# Computed densities of states near the Fermi level for crystals that contain oxygen

The table below lists the densities of states near the Fermi level of 17 crystals that contain oxygen, calculated at the LDA level with SIESTA. All calculations were carried out on structures that had been relaxed beforehand using PBE. The column of mean atomic masses is derived from the formulas and is not a result of the calculations.

| crystal | structure | mean atomic mass (u) | DOS within 0.2 eV of the Fermi level (states/eV per atom) |
|---|---|---|---|
| SrCaRu2O6 | I-42m | 43 | 0.718 |
| TiTaO4 | I-4m2 | 49 | 0.704 |
| FeRuBi2O6 | R3 | 67 | 0.699 |
| Ni2CuO3 | P-3m1 | 38 | 0.683 |
| Sr2OsGeO6 | Fm-3m | 53 | 0.611 |
| VO2 | P4_2/mnm | 28 | 0.559 |
| Li2TaOsO6 | R3 | 48 | 0.527 |
| VInO3 | R32 | 43 | 0.490 |
| KScNb2O6 | P4/mmm | 37 | 0.489 |
| NbWO4 | Cmmm | 57 | 0.487 |
| Sr2TiRuO6 | I4/m | 42 | 0.385 |
| PbSbO2 | P6_3/mmc | 90 | 0.321 |
| BaAl2SnO6 | P4/mmm | 41 | 0.313 |
| WO2 | P4_2/mnm | 72 | 0.266 |
| NbO2 | I4_1/amd | 42 | 0.262 |
| SrCaNb2O6 | P4/mmm | 41 | 0.250 |
| ZnSn3O4 | Pm-3m | 61 | 0.216 |

The density of states near the Fermi level is highest for SrCaRu2O6 (0.718 states/eV per atom) and lowest for ZnSn3O4 (0.216 states/eV per atom). Comparing the density of states near the Fermi level with the mean atomic mass, we find no clear trend in this table. Although WO2 and NbO2 have nearly the same density of states near the Fermi level (0.266 states/eV per atom and 0.262 states/eV per atom), their mean atomic masses differ clearly, at 72 u and 42 u.